Calculated volume per atom and density for crystals of space group P-6m2

For this report, 14 crystals of space group P-6m2 were studied. Their volume per atom and density, as calculated with PBE in VASP 6.6.1, are shown in the table. The column with the mean atomic mass follows from the formula alone and is not a calculated result.

```
crystal,volume per atom (Å³),density (g/cm³),mean atomic mass (u)
AlSi2Cl,19.97,2.465,29.7
Al3H,13.39,2.541,20.5
Al7N,15.64,2.693,25.4
Al,16.60,2.699,27.0
Al5Ni,15.24,3.516,32.3
Be2Se3,22.92,3.694,51.0
Sc3B2Br3,21.16,3.887,49.5
RbGeBr2,32.42,4.071,79.5
Sc3Te2,25.52,5.076,78.0
ErSc2Sb3,33.40,5.158,103.7
Sn2TeO2,23.24,5.674,79.4
NbPdSe3,25.51,5.679,87.2
Ga2GeO,15.42,6.140,57.0
Te,31.97,6.628,127.6
```

When the crystals are compared, those with a larger volume per atom usually also show a higher mean atomic mass, though there may be exceptions. AlSi2Cl and Ga2GeO go against this tendency. AlSi2Cl has the larger volume per atom of the two (19.97 Å³ against 15.42 Å³), but its mean atomic mass (29.7 u) is lower than that of Ga2GeO (57.0 u). The volume per atom ranges from 13.39 Å³ for Al3H up to 33.40 Å³ for ErSc2Sb3. If the table is split, the 5 crystals that contain aluminium give a mean volume per atom of 16.17 Å³, and the remaining crystals give 25.73 Å³. RbGeBr2 and Te are almost equal in volume per atom, at 32.42 Å³ and 31.97 Å³, yet they differ clearly in mean atomic mass, which is 79.5 u for RbGeBr2 and 127.6 u for Te.